Mean nearest-neighbour distance, formation energy and density across a set of crystals of three elements

We calculated the mean nearest-neighbour distance, formation energy and density of 8 crystals of three elements with MACE-MPA-0, using MACE. The results are shown in the table below.

```
crystal	mean nearest-neighbour distance (Å)	formation energy (eV/atom)	density (g/cm³)
Zr3Ti2O10 (C2/m)	2.045	-3.24	5.33
Ta3Al3C5 (Cm)	2.090	-0.17	9.00
LaBiO4 (C2/c)	2.167	-2.16	7.47
MgRh6P4 (P-6m2)	2.420	-0.75	8.19
EuNi2As2 (I4/mmm)	2.534	-0.74	8.20
ZrHfSe4 (Pc)	2.677	-1.19	6.98
Lu2Ga8Co (P4/mmm)	2.729	-0.47	8.29
Pb8Se5S3 (Pmmm)	3.054	-0.56	7.65
```

In this table, a higher density mostly comes with a higher formation energy. We should read this as a tendency, since not every pair of crystals follows it. One exception is given by LaBiO4 and ZrHfSe4, with values of density of 7.47 g/cm³ and 6.98 g/cm³ and values of formation energy of -2.16 eV/atom and -1.19 eV/atom. Here the crystal with the higher density, LaBiO4, has the lower formation energy. Among these crystals, the density is highest for Ta3Al3C5, where it reaches 9.00 g/cm³. It is lowest for Zr3Ti2O10, at 5.33 g/cm³.